### Crystals of space group Fdd2 that contain germanium and their formation energy and lattice parameter a

The table below lists the formation energy and lattice parameter a of 6 crystals of space group Fdd2 that contain germanium, all calculated with r2SCAN in GPAW.

| crystal | formation energy (eV/atom) | a (Å) |
|---|---|---|
| HfSiGe | −0.444 | 5.1287 |
| TiSiGe | −0.439 | 4.9063 |
| TaSiGe | −0.266 | 4.8698 |
| VSiGe | −0.229 | 4.6476 |
| MoSiGe | −0.167 | 4.6925 |
| WSiGe | 0.079 | 4.6671 |

On the whole, crystals with a larger lattice parameter a have a lower formation energy, though there are exceptions. One exception is MoSiGe compared with VSiGe. Although the lattice parameter a of MoSiGe is larger, at 4.6925 Å against 4.6476 Å, its formation energy of −0.167 eV/atom is higher than the −0.229 eV/atom of VSiGe. The lattice parameter a spans from 4.6476 Å for VSiGe up to 5.1287 Å for HfSiGe.